**Data on surface energy, ionisation energy and minimum direct gap for films that contain antimony**

Using GPAW 26.7.0 at the r2SCAN level, we calculated the surface energy, ionisation energy and minimum direct gap of 17 films that contain antimony. The table summarizes the results.

```
crystal          crystal structure    film  surface energy (J/m²)  ionisation energy (eV)  minimum direct gap (eV)
Al4SbAs3(010)                   Cm  10.3 Å                    0.8                    5.44                     1.28
Al4GaSb4As(010)                 Cm   4.3 Å                    0.5                    5.43                     1.80
AlBSb2(11-20)                  R3m   4.0 Å                    0.5                    5.39                     1.35
AlIn2SbAs2(100)               Imm2   4.4 Å                    0.5                    5.34                     1.65
B3Sb2As(100)                  Imm2   3.6 Å                    1.0                    5.23                     1.55
Ga3In2Sb5(100)                Imm2   4.4 Å                    0.4                    5.07                     1.45
Al3Ga2Sb5(100)                Imm2   6.5 Å                    0.7                    5.03                     0.52
KSbS2(001)                    C2/c   5.8 Å                    0.2                    5.02                     1.71
GaAlSb2(010)                Pmc2_1   7.5 Å                    0.6                    4.95                     1.11
In3SbAsP(100)                 Imm2   8.9 Å                    0.5                    4.91                     0.94
AlGa2Sb3(100)                 Imm2   8.7 Å                    0.6                    4.89                     1.04
AlIn2Sb3(100)                I-4m2   6.9 Å                    0.5                    4.89                     0.86
GaInSb2(11-20)                 R3m   6.7 Å                    0.5                    4.84                     0.69
AlIn2SbP2(010)                Imm2  10.7 Å                    0.7                    4.82                     0.94
GaIn2Sb3(010)                 Imm2  13.5 Å                    0.5                    4.65                     0.63
Ge2Sb2Te5(010)                  Cm   6.0 Å                    0.1                    4.63                     0.92
Na3Sb(0001)               P6_3/mmc   4.8 Å                    0.3                    2.80                     0.99
```

With 5.44 eV, Al4SbAs3(010) shows the highest ionisation energy. Na3Sb(0001) shows the lowest, with 2.80 eV. Crystals with a larger minimum direct gap tend to have a higher ionisation energy as well. Na3Sb(0001) departs from this trend: its minimum direct gap of 0.99 eV exceeds the 0.52 eV of Al3Ga2Sb5(100), yet its ionisation energy of 2.80 eV is lower than the 5.03 eV of Al3Ga2Sb5(100).